Scope: 15 crystals of space group Immm. Quantities: mean nearest-neighbour distance and transverse speed of sound. Method: SevenNet-0, run in SevenNet. The mean atomic mass is given for reference. It comes from the formula, not from the calculations.

| crystal | mean nearest-neighbour distance (Å) | mean atomic mass (u) | transverse speed of sound (km/s) |
|---|---|---|---|
| NiCu2Rh2 | 2.461 | 78 | 2.3 |
| Fe2NiCu2 | 2.457 | 59 | 2.3 |
| Zr4NbN5 | 2.274 | 53 | 3.4 |
| Sc4InN5 | 2.249 | 36 | 4.3 |
| Ta2NbC3 | 2.233 | 82 | 3.3 |
| Sr2MnO3 | 2.213 | 46 | 2.9 |
| TiNb2C3 | 2.213 | 45 | 4.4 |
| HfTi4N5 | 2.137 | 44 | 4.2 |
| Li2Ag2SO | 2.124 | 46 | 1.7 |
| Ti4NbN5 | 2.123 | 35 | 4.5 |
| YZrB4 | 2.109 | 37 | 4.5 |
| ScHfB4 | 2.046 | 44 | 3.5 |
| VSn3O8 | 2.016 | 45 | 3.4 |
| TaNbAl2O8 | 1.955 | 38 | 4.2 |
| TiRu2GeO8 | 1.943 | 38 | 3.4 |

For the 4 crystals that contain titanium, the mean transverse speed of sound is 4.1 km/s, compared with 3.3 km/s for the others. The mean atomic mass and the transverse speed of sound tend to move in opposite directions. Where the mean atomic mass is higher, the transverse speed of sound is mostly lower. Compare Ta2NbC3 and Li2Ag2SO. The mean atomic mass is 82 u for Ta2NbC3 and 46 u for Li2Ag2SO, and the transverse speed of sound is 3.3 km/s for Ta2NbC3 and 1.7 km/s for Li2Ag2SO. The crystal with the higher mean atomic mass thus has the higher transverse speed of sound, against the tendency. Likewise, TiNb2C3 and TiRu2GeO8 do not follow the tendency: although the mean atomic mass of TiNb2C3 (45 u) is higher than that of TiRu2GeO8 (38 u), the transverse speed of sound of TiNb2C3 (4.4 km/s) is higher than that of TiRu2GeO8 (3.4 km/s).